**Computed density, volume per atom and formation energy for crystals that contain tantalum**

Using rev-vdW-DF2 in VASP 6.6.1, we calculated the density, volume per atom and formation energy of 11 crystals that contain tantalum, and the results are collected in the table below. The mean atomic mass needs no calculation of this kind, as it follows from the formula alone.

```
crystal       structure  density (g/cm³)  mean atomic mass (u)  volume per atom (Å³)  formation energy (eV/atom)
TaSi6Ge2C5          R3m            4.864                  39.6                13.528                        0.12
TaS2               Pa-3            7.337                  81.7                18.488                       -0.78
TaW2SnS8          P-6m2            6.609                  77.0                19.342                       -0.77
TaPtSnS6           P3m1            6.219                  76.3                20.384                       -0.69
TaWMo2Se8          Pmm2            7.895                  99.0                20.831                       -0.68
TiTa2Mo2Se10       P3m1            7.324                  92.8                21.030                       -0.72
Ta4Se5S3             Cm            7.935                 101.2                21.186                       -0.96
Ta2W2TeSe7         P3m1            8.915                 117.5                21.884                       -0.60
TaPt2SnSe8         P2/m            7.971                 110.1                22.942                       -0.40
TaSnTe2S2         P-6m2            6.999                 103.2                24.475                       -0.28
TaPtTe5            Cmcm            8.579                 144.9                28.041                       -0.33
```

As a loose trend, the volume per atom is larger in those crystals whose mean atomic mass is higher. One pair that breaks the pattern is TaS2 and TaPtSnS6. Although TaS2 has a higher mean atomic mass (81.7 u, compared with 76.3 u for TaPtSnS6), its volume per atom is smaller (18.488 Å³, compared with 20.384 Å³). The same thing happens with Ta2W2TeSe7 and TaSnTe2S2, whose mean atomic masses are 117.5 u and 103.2 u respectively. Despite the higher mean atomic mass, Ta2W2TeSe7 ends up with a volume per atom of 21.884 Å³, which is smaller than the 24.475 Å³ of TaSnTe2S2. No crystal in the table has a volume per atom above that of TaPtTe5, which comes to 28.041 Å³, and none falls below that of TaSi6Ge2C5, at 13.528 Å³.